Here we look at 9 crystals that contain silver. For each one, the table gives the mean nearest-neighbour distance, formation energy, shear modulus and elastic constant C12, calculated with PET-OMat-S using UPET.

| crystal | structure | mean nearest-neighbour distance (Å) | formation energy (eV/atom) | shear modulus (GPa) | C12 (GPa) |
|---|---|---|---|---|---|
| ScAgS2 | P3m1 | 2.5249 | -1.223 | 21 | 45.0 |
| CoCuAg | P3m1 | 2.5708 | 0.279 | 44 | 107.8 |
| Al2Cu5Ag | R-3m | 2.5122 | -0.119 | 31 | 91.9 |
| NiCu2Ag | R-3m | 2.5383 | 0.124 | 47 | 108.0 |
| Ca2AgAuP2 | P-6m2 | 2.7184 | -0.819 | 33 | 71.0 |
| Ag5Pd3 | I4/mmm | 2.8619 | -0.067 | 35 | 69.9 |
| Nb2Cu3Ag | R-3m | 2.6439 | 0.239 | 53 | 121.5 |
| Co5NiAg6 | P3m1 | 2.6131 | 0.294 | 41 | 110.2 |
| Li2AgAu | Heusler | 2.7251 | -0.414 | 11 | 48.0 |

As a general tendency, the shear modulus is higher where the elastic constant C12 is higher. Al2Cu5Ag and Ag5Pd3 go against this. With 91.9 GPa, Al2Cu5Ag has the higher elastic constant C12 (for Ag5Pd3 it is 69.9 GPa), but the shear modulus of Al2Cu5Ag, 31 GPa, is lower than that of Ag5Pd3, 35 GPa. The crystals that contain copper, 4 in all, have a mean elastic constant C12 of 107.3 GPa, while the other crystals have a mean of 68.8 GPa.